## A table of mean nearest-neighbour distance and elastic constant C33 for crystals of space group P4/mmm

Here we look at 9 crystals of space group P4/mmm. For each one, PET-OMat-S calculations in UPET gave the mean nearest-neighbour distance and elastic constant C33 shown in the table.

```
crystal    mean nearest-neighbour distance (Å)  C33 (GPa)
ZrMoN2                                   2.229        525
Zr2TiNbN4                                2.243        515
Fe6GeSnC2                                2.037        374
Ta2MnFe                                  2.649        341
BaZrAl2O6                                2.017        315
FeNi                                     2.503        283
LaTiSO2                                  2.249        213
Ti3AlRu2                                 2.667        196
Zr2NiPt                                  2.824        155
```

Where the mean nearest-neighbour distance is larger, the elastic constant C33 is usually lower. One pair that goes against it is Zr2TiNbN4 (mean nearest-neighbour distance 2.243 Å, elastic constant C33 515 GPa) and BaZrAl2O6 (mean nearest-neighbour distance 2.017 Å, elastic constant C33 315 GPa). Zr2TiNbN4 has the larger mean nearest-neighbour distance, yet its elastic constant C33 is higher. Compare Zr2TiNbN4 and LaTiSO2: the mean nearest-neighbour distance is almost equal (2.243 Å against 2.249 Å), while the elastic constant C33 is 515 GPa against 213 GPa. The elastic constant C33 ranges from 155 GPa for Zr2NiPt up to 525 GPa for ZrMoN2.